# Crystals of space group Cm that contain arsenic: mean nearest-neighbour distance and band gap

Table contents: mean nearest-neighbour distance and band gap of 9 crystals of space group Cm that contain arsenic, from PBEsol calculations performed with VASP. The mean atomic masses listed are formula-based values, not calculation results. Such calculations give no indication of whether every crystal here can be made. Some are hypothetical.

```
crystal        mean nearest-neighbour distance (Å)  mean atomic mass (u)  band gap (eV)
In3SbAs2                                     2.665                102.68           0.00
Au4Pb2SbAs2P                                 2.485                150.49           0.00
TaNbAs2P2                                    2.509                 80.94           0.00
TaNbBiAs                                     2.655                139.44           0.00
Al3In3Sb3As2P                                2.565                 80.96           0.00
GaInBiAs                                     2.592                117.11           0.00
Ta5NbAs2P4                                   2.523                105.95           0.00
Ga3InAs2P2                                   2.399                 66.97           0.67
Al3AsP2                                      2.382                 36.30           1.65
```

Crystals with a larger mean nearest-neighbour distance tend to have a smaller band gap. The largest mean nearest-neighbour distance is found for In3SbAs2, the smallest mean nearest-neighbour distance for Al3AsP2.